The following table covers 13 crystals of three elements. The effective hole mass and formation energy given there were calculated in the unnamed code with HSE06.

```
crystal,structure,hole mass (mₑ),formation energy (eV/atom)
Mg2VO3,Immm,3.50,-2.699
SrNb6O16,Amm2,2.39,-2.814
ScCuSe2,I-42d,1.62,-1.188
LuGaO3,R-3c,1.12,-2.716
Li3VTe4,P-43m,1.06,-0.734
CaGeO3,cubic perovskite,0.91,-2.256
Zn2HgSe3,P1,0.46,-0.524
ZrCdN2,P3m1,0.45,-0.798
Sb2SeO2,I4/mmm,0.43,-0.763
MgBe7C4,P-43m,0.33,-0.069
Zn5Te2Se3,R3m,0.28,-0.745
MgSiAs2,I-42d,0.26,-0.407
AlInSe2,Pmmn,0.21,-0.643
```

The largest effective hole mass belongs to Mg2VO3 (3.50 mₑ), and the smallest effective hole mass to AlInSe2 (0.21 mₑ). The effective hole mass and the formation energy tend to move in opposite directions: crystals with a larger effective hole mass mostly show a lower formation energy. For Li3VTe4 and ZrCdN2 the tendency is reversed. The effective hole mass is 1.06 mₑ for Li3VTe4 and 0.45 mₑ for ZrCdN2, while the formation energy is -0.734 eV/atom and -0.798 eV/atom, so that the formation energy of Li3VTe4 is higher despite its larger effective hole mass. The tendency does not hold for Zn2HgSe3 and Zn5Te2Se3 either. Of these two, Zn2HgSe3 has the larger effective hole mass (0.46 mₑ versus 0.28 mₑ), and yet its formation energy of -0.524 eV/atom is higher than that of Zn5Te2Se3, which is -0.745 eV/atom. The mean effective hole mass is 1.67 mₑ for the 5 crystals that contain oxygen, against 0.58 mₑ for the rest.